**Results for crystals of space group P3m1: lattice parameter a and elastic constant C13**

The table lists the lattice parameter a and elastic constant C13 of 11 crystals of space group P3m1, which we calculate with LDA in GPAW.

```
crystal     a (Å)  C13 (GPa)
Al6SbAs5    4.039       38.1
Zn3Te2Se    4.136       35.5
Si2GeSnC2   3.462       77.3
ZnHgSeS     3.964       48.7
Zn2CdTe3    4.314       33.1
InBPN       3.307       60.1
AlIn2SbAs2  4.258       34.4
MgZnSe2     4.029       40.1
GaBP2       3.479       47.5
In2AsP      4.185       36.0
HfPI        3.759        8.7
```

Sorting by elastic constant C13, we find that the lattice parameter a mostly falls as the elastic constant C13 rises. In2AsP departs from this tendency. Its elastic constant C13 is higher than that of HfPI (36.0 GPa against 8.7 GPa), but its lattice parameter a is larger (4.185 Å against 3.759 Å). Si2GeSnC2 has the highest elastic constant C13 in the table (77.3 GPa), and HfPI has the lowest elastic constant C13 (8.7 GPa).